# Crystals of space group R32 and their calculated formation energy, volume per atom and band gap

Calculations with r2SCAN in VASP 6.6.1 yielded the formation energy, volume per atom and band gap of 12 crystals of space group R32, which are listed below.

```
crystal     formation energy (eV/atom)  volume per atom (Å³)  band gap (eV)
Co5Mo3                            0.30                  12.2            0.0
LaRu2BiO6                        -1.75                  12.3            0.0
ZnIn5                             0.09                  24.7            0.0
SrNbAl2O6                        -2.94                  10.2            0.0
Ag3SBr                           -0.27                  22.9            0.8
SrAl2B2Se7                       -0.75                  31.3            2.3
SrSc2TiO6                        -3.39                  12.7            2.5
BaZrAl2O6                        -3.21                  10.8            3.5
SrZrAl2O6                        -3.34                  10.2            4.0
CaZrAl2O6                        -3.41                   9.8            4.2
SrHfAl2O6                        -3.34                  10.2            4.3
ScGaO3                           -2.93                  10.8            4.5
```

The data indicate an inverse tendency: where the band gap is larger, the formation energy is mostly lower. An exception is ScGaO3: its band gap (4.5 eV) is larger than that of SrSc2TiO6 (2.5 eV), yet its formation energy (-2.93 eV/atom) is higher than that of SrSc2TiO6 (-3.39 eV/atom). Those 3 crystals that contain zirconium show a mean band gap of 3.9 eV, whereas the others show 1.6 eV. The band gap decreases with each step down the group, as seen in the series CaZrAl2O6 4.2 eV, SrZrAl2O6 4.0 eV, BaZrAl2O6 3.5 eV.